Using rVV10 as implemented in VASP 6.6.1, the maximum atomic spin moment and maximum gap near the Fermi level were calculated for 10 point defects in crystals that contain oxygen. The results are shown below. These calculations start from structures that had already been relaxed with r2SCAN.

\begin{tabular}{lrrrr}
\hline
crystal & crystal structure & defect & max. spin moment of an atom (μB) & max. gap near the Fermi level (eV) \\
\hline
CdSnO3 & R32 & Sn vacancy, cell of 29 atoms & 0.443 & 0.446 \\
YGaO3 & P6\_3cm & Cd-doped, cell of 30 atoms & 0.147 & 2.640 \\
ZrO2 & Pca2\_1 & 12.5\% Ca & 0.001 & 3.901 \\
LaYH6O6 & P-6 & H vacancy (site 2 of 2), cell of 27 atoms & 0.610 & 3.091 \\
LiLa2FeO6 & R-3 & Ir-doped, cell of 40 atoms & 2.199 & 0.254 \\
MgSiO3 & R-3 & Sb-doped, cell of 40 atoms & 0.254 & 2.987 \\
Ba3Nb2O8 & R-3m & Hf-doped, cell of 26 atoms & 0.193 & 4.147 \\
GeO2 & Pbcn & 12.5\% Ag & 0.346 & 0.869 \\
Zr3HfO8 & Amm2 & Y-doped, cell of 24 atoms & 0.088 & 4.184 \\
GaBO3 & R-3c & Sn-doped, cell of 40 atoms & 0.365 & 2.788 \\
\hline
\end{tabular}

Looking down the maximum gap near the Fermi level column, the largest value belongs to Y-doped Zr3HfO8 (4.184 eV) and the smallest to Ir-doped LiLa2FeO6 (0.254 eV). On the whole, the maximum gap near the Fermi level decreases as the maximum atomic spin moment increases. A case that runs against it is the H vacancy in LaYH6O6, whose maximum atomic spin moment of 0.610 μB exceeds the 0.147 μB of Cd-doped YGaO3, while its maximum gap near the Fermi level of 3.091 eV is larger than the value for Cd-doped YGaO3, 2.640 eV.